The table below lists the surface energy and mean nearest-neighbour distance of 6 films that contain selenium, all calculated with PBE in GPAW 26.7.0.

```json
[
  {"crystal": "Li3LaSeC(11-20)", "crystal structure": "P3m1", "film": "4.0 Å", "surface energy (J/m²)": 0.6, "mean nearest-neighbour distance (Å)": 2.2701},
  {"crystal": "Sc2SeC(11-20)", "crystal structure": "R-3m", "film": "5.3 Å", "surface energy (J/m²)": 1.6, "mean nearest-neighbour distance (Å)": 2.3441},
  {"crystal": "RuSe2(100)", "crystal structure": "Pnnm", "film": "9.8 Å", "surface energy (J/m²)": 1.5, "mean nearest-neighbour distance (Å)": 2.4122},
  {"crystal": "In2SeS(100)", "crystal structure": "Pmn2_1", "film": "6.1 Å", "surface energy (J/m²)": 0.5, "mean nearest-neighbour distance (Å)": 2.5020},
  {"crystal": "Mg3Cd3Te2SeS3(10-10)", "crystal structure": "P31m", "film": "13.0 Å", "surface energy (J/m²)": 0.2, "mean nearest-neighbour distance (Å)": 2.5274},
  {"crystal": "Hg2TeSe(11-20)", "crystal structure": "P3m1", "film": "4.6 Å", "surface energy (J/m²)": 0.1, "mean nearest-neighbour distance (Å)": 2.6541}
]
```

At the top end of the surface energy values sits Sc2SeC(11-20) with 1.6 J/m². At the bottom end is Hg2TeSe(11-20) with 0.1 J/m². The mean nearest-neighbour distance and the surface energy largely run against each other here: a larger mean nearest-neighbour distance usually comes with a lower surface energy. The trend does not hold for Sc2SeC(11-20) and Li3LaSeC(11-20). Although the mean nearest-neighbour distance of Sc2SeC(11-20) is larger (2.3441 Å versus 2.2701 Å), its surface energy (1.6 J/m²) is higher than that of Li3LaSeC(11-20) (0.6 J/m²).